The table lists formation energy and mean nearest-neighbour distance for 16 crystals that contain gallium. All values were calculated with r2SCAN in VASP 6.6.1.

```
crystal              formation energy (eV/atom)  mean nearest-neighbour distance (Å)
Ga4Sb3As (Cmmm)                            0.25                                 2.89
Al3Ga2InSb6 (P1)                          −0.23                                 2.67
Al2Ga2In2Sb5As (Pm)                       −0.25                                 2.63
GaIn3Sb2As2 (Pmm2)                        −0.28                                 2.65
Ti3Ga (P6_3/mmc)                          −0.36                                 2.79
Ga5AsP3N (R3m)                            −0.36                                 2.25
GaAgSe2 (P3m1)                            −0.38                                 2.58
Ga2In2AsP3 (Cm)                           −0.41                                 2.43
AlGaInAs3 (Cm)                            −0.48                                 2.48
Ga2HgS4 (I-4)                             −0.68                                 2.33
Sc3Al3Ga2N8 (Cm)                          −1.35                                 2.04
GaInCuO4 (R3m)                            −1.58                                 1.97
AlGaCu2O4 (Imm2)                          −1.93                                 1.88
VGaO4 (Cmmm)                              −2.28                                 1.88
Y3GaCu4O8 (C2/m)                          −2.29                                 1.91
HfAlGaMoO8 (Cm)                           −2.74                                 1.85
```

No crystal here exceeds Ga4Sb3As in formation energy, at 0.25 eV/atom. None falls below HfAlGaMoO8, at −2.74 eV/atom. The trend is positive. A higher formation energy usually comes with a larger mean nearest-neighbour distance.

Ga5AsP3N goes against this trend. Its formation energy is higher than that of AlGaInAs3, −0.36 eV/atom against −0.48 eV/atom. Yet its mean nearest-neighbour distance is smaller, 2.25 Å against 2.48 Å. One more case is Al2Ga2In2Sb5As against Ti3Ga. For formation energy, Al2Ga2In2Sb5As has −0.25 eV/atom and Ti3Ga has −0.36 eV/atom. For mean nearest-neighbour distance, Al2Ga2In2Sb5As has 2.63 Å and Ti3Ga has 2.79 Å. Al2Ga2In2Sb5As thus combines the higher formation energy with the smaller mean nearest-neighbour distance. A mean formation energy of −2.16 eV/atom holds for the 5 crystals that contain oxygen. The remaining ones average −0.41 eV/atom. These calculations do not show whether all of these crystals can be made. Some exist only on paper.